### Point defects in crystals that contain gallium: maximum shift of a host atom, defect formation energy and outward shift of the neighbours

For 10 point defects in crystals that contain gallium, the maximum shift of a host atom, defect formation energy and outward shift of the neighbours were calculated with PET-MAD-S 1.6, using UPET. The results are gathered in the table below.

```
crystal      crystal structure                                                      defect  max. shift of a host atom (Å)  defect formation energy (eV)  mean outward shift of neighbours (Å)
AlGa3As2N2                Cmm2           As-on-Ga antisite (site 1 of 2), cell of 32 atoms                          0.378                          1.83                                 0.351
Ga2TeS2                 I4_1md                                Te vacancy, cell of 39 atoms                          0.483                          2.48                                −0.409
Ga3SbAsP                  P3m1  As-on-Ga antisite (next to 3 P and 1 Sb), cell of 24 atoms                          0.114                          2.09                                 0.094
Al2Ga2AsN3                  Cm                  Al vacancy (next to 4 N), cell of 31 atoms                          0.895                          5.09                                 0.429
GaCd2AgSe4              Pmn2_1                  Se vacancy (site 2 of 3), cell of 31 atoms                          1.194                          2.66                                −0.600
GaAl3As4                  P2/m                         Al-on-Ga antisite, cell of 32 atoms                          0.055                         −0.65                                −0.030
AlGa2In2As5                R3m           Al-on-In antisite (site 2 of 2), cell of 30 atoms                          0.146                         −0.59                                −0.138
Nb3Ga                    Pm-3n                                Nb vacancy, cell of 31 atoms                          0.160                          2.29                                −0.002
AlGa2InP4                I-42m                         Al-on-Ga antisite, cell of 32 atoms                          0.005                         −0.45                                −0.002
Ga2Au             antifluorite                         Ga-on-Au antisite, cell of 24 atoms                          0.025                          0.15                                 0.025
```

If we compare the defect formation energy with the maximum shift of a host atom, we see a general tendency for a higher defect formation energy to come with a larger maximum shift of a host atom. The tendency is not without exceptions. Compare the Al-on-Ga antisite in AlGa2InP4 with the Al-on-Ga antisite in GaAl3As4: the defect formation energy of the Al-on-Ga antisite in AlGa2InP4, −0.45 eV, is higher than the −0.65 eV of the Al-on-Ga antisite in GaAl3As4, and yet the maximum shift of a host atom of the Al-on-Ga antisite in AlGa2InP4, 0.005 Å, is smaller than that of the Al-on-Ga antisite in GaAl3As4, 0.055 Å.

Each defect is neutral, and its energy is calculated for an exchange of atoms with the pure elements.